# Data brief on films that contain platinum: work function and density of states near the Fermi level

For 6 films that contain platinum, I give the work function and density of states near the Fermi level below. These are calculated values, obtained with RPBE as implemented in Quantum ESPRESSO. All calculations start from structures relaxed with PBEsol.

| crystal | crystal structure | film | work function (eV) | DOS within 0.2 eV of the Fermi level (states/eV per atom) |
|---|---|---|---|---|
| PtRuRe2Si2(100) | Pmn2_1 | 7.9 Å | 4.831 | 0.701 |
| Ga2Pt2Ge(0001) | – | 10 Å, Ge at the surface | 4.326 | 0.482 |
| PtSi(001) | Pnma | 8.9 Å | 4.714 | 0.428 |
| Ga2InPt2(0001) | – | 10 Å, In at the surface | 3.488 | 0.336 |
| AlGa2Pt2(0001) | – | 10 Å, Al at the surface | 4.029 | 0.191 |
| Ga3Pt2(0001) | – | 10 Å, Ga at the surface | 4.052 | 0.186 |

On the whole, the density of states near the Fermi level follows the work function: a larger work function mostly comes with a higher density of states near the Fermi level. I note an exception in Ga3Pt2(0001) and Ga2InPt2(0001). The work function is 4.052 eV for Ga3Pt2(0001) and 3.488 eV for Ga2InPt2(0001), and the density of states near the Fermi level is 0.186 states/eV per atom and 0.336 states/eV per atom, so the density of states near the Fermi level of Ga3Pt2(0001) is lower. I find the highest density of states near the Fermi level for PtRuRe2Si2(100) (0.701 states/eV per atom) and the lowest for Ga3Pt2(0001) (0.186 states/eV per atom).